Calculated ionisation energy and minimum direct gap of single layers

The table lists ionisation energy and minimum direct gap for 18 single layers, calculated with PBE in the unnamed plane-wave code.

```json
[
  {"crystal": "BiAsTe2Se", "ionisation energy (eV)": 5.02, "minimum direct gap (eV)": 0.9},
  {"crystal": "GaSbTe2Se", "ionisation energy (eV)": 5.04, "minimum direct gap (eV)": 1.0},
  {"crystal": "Bi2Te2O", "ionisation energy (eV)": 5.04, "minimum direct gap (eV)": 0.8},
  {"crystal": "SnBi2Te4", "ionisation energy (eV)": 5.14, "minimum direct gap (eV)": 1.0},
  {"crystal": "Sc2SnTe4", "ionisation energy (eV)": 5.15, "minimum direct gap (eV)": 1.0},
  {"crystal": "Bi4Te3O3", "ionisation energy (eV)": 5.15, "minimum direct gap (eV)": 0.6},
  {"crystal": "Bi2S2O", "ionisation energy (eV)": 5.18, "minimum direct gap (eV)": 1.0},
  {"crystal": "As2Se3", "ionisation energy (eV)": 5.19, "minimum direct gap (eV)": 0.9},
  {"crystal": "ScSbTe2Se", "ionisation energy (eV)": 5.22, "minimum direct gap (eV)": 1.0},
  {"crystal": "ZnAu2SiS4", "ionisation energy (eV)": 5.27, "minimum direct gap (eV)": 1.7},
  {"crystal": "GaTe", "ionisation energy (eV)": 5.29, "minimum direct gap (eV)": 1.7},
  {"crystal": "Sc2Te3", "ionisation energy (eV)": 5.32, "minimum direct gap (eV)": 1.1},
  {"crystal": "GaBiTe2Se", "ionisation energy (eV)": 5.36, "minimum direct gap (eV)": 1.1},
  {"crystal": "Zr2PtSe3S3", "ionisation energy (eV)": 5.62, "minimum direct gap (eV)": 0.7},
  {"crystal": "Bi4Te3Se3", "ionisation energy (eV)": 5.65, "minimum direct gap (eV)": 1.3},
  {"crystal": "Bi4Te3S3", "ionisation energy (eV)": 5.77, "minimum direct gap (eV)": 1.2},
  {"crystal": "MgCl2", "ionisation energy (eV)": 8.29, "minimum direct gap (eV)": 6.0},
  {"crystal": "SiF4", "ionisation energy (eV)": 10.66, "minimum direct gap (eV)": 7.1}
]
```

SiF4 has the highest ionisation energy, at 10.66 eV. BiAsTe2Se has the lowest, at 5.02 eV. The data show a tendency for minimum direct gap to increase with ionisation energy: entries with a higher ionisation energy mostly have a larger minimum direct gap.

The tendency does not hold for Zr2PtSe3S3 compared with GaSbTe2Se. With ionisation energy values of 5.62 eV and 5.04 eV, their minimum direct gaps are 0.7 eV and 1.0 eV, so the minimum direct gap of Zr2PtSe3S3 is smaller. Likewise, Bi4Te3O3 has a higher ionisation energy than BiAsTe2Se (5.15 eV against 5.02 eV) and yet a minimum direct gap that is smaller (0.6 eV against 0.9 eV). Averaged over the 12 entries that contain tellurium, the ionisation energy is 5.26 eV, compared with 6.70 eV for the rest.